# Crystals that contain gold, computed density, volume per atom and density of states near the Fermi level

The table holds calculated density, volume per atom and density of states near the Fermi level of 15 crystals that contain gold. Method: rSCAN. Program: GPAW.

```
crystal                density (g/cm³)  volume per atom (Å³)  DOS within 0.2 eV of the Fermi level (states/eV per atom)
Mg2AuGe (F-43m)                  7.082                  18.7                                                       0.49
AlAuN2 (R3m)                     8.384                  12.5                                                       0.58
YAu (CsCl type)                 10.283                  23.1                                                       0.53
Ni2AuPtSi2 (P3m1)               11.147                  14.0                                                       0.37
AgAu2Sn (P-6m2)                 11.765                  21.9                                                       0.45
AuPt (CsCl type)                19.639                  16.6                                                       0.78
AuPt (R-3m)                     19.767                  16.5                                                       0.53
AuIr (CsCl type)                20.142                  16.0                                                       0.92
Au2SnBi (P-6m2)                 12.138                  24.7                                                       0.43
In2Au (antifluorite)             9.953                  23.7                                                       0.34
ZnAlAu (half-Heusler)            8.812                  18.2                                                       0.33
Al2Au (antifluorite)             7.650                  18.2                                                       0.29
ZnAu (CsCl type)                13.899                  15.7                                                       0.21
Ga2Au (antifluorite)             9.810                  19.0                                                       0.29
AuSn2 (fluorite)                 9.437                  25.5                                                       0.51
```

Here the volume per atom says little about the density. No clear trend is seen. Density in g/cm³ = 1.6605 × (mean atomic mass in u) / (volume per atom in Å³).